Ionisation energy and surface energy of films with (110) faces

For 8 films with (110) faces, the ionisation energy and surface energy were calculated with PBE+D4 in CP2K and collected in the table below.

| crystal | crystal structure | film | ionisation energy (eV) | surface energy (J/m²) |
|---|---|---|---|---|
| SrCaSbI(110) | P4/mmm | 6.6 Å | 3.9 | 0.4 |
| GaP(110) | zinc blende | 5.8 Å | 5.3 | 1.1 |
| SrH2(110) | fluorite | 10.4 Å | 3.2 | 0.6 |
| CdSe(110) | zinc blende | 4.3 Å | 5.8 | 0.4 |
| KCl(110) | CsCl type | 10.9 Å | 5.4 | 0.3 |
| CaSO4(110) | F-43m | 9.0 Å | 6.6 | 0.4 |
| LiH(110) | rock salt | 9.8 Å | 4.3 | 0.9 |
| RbH(110) | rock salt | 4.2 Å | 3.2 | 0.3 |

Between the surface energy and the ionisation energy, the table revealed no consistent tendency.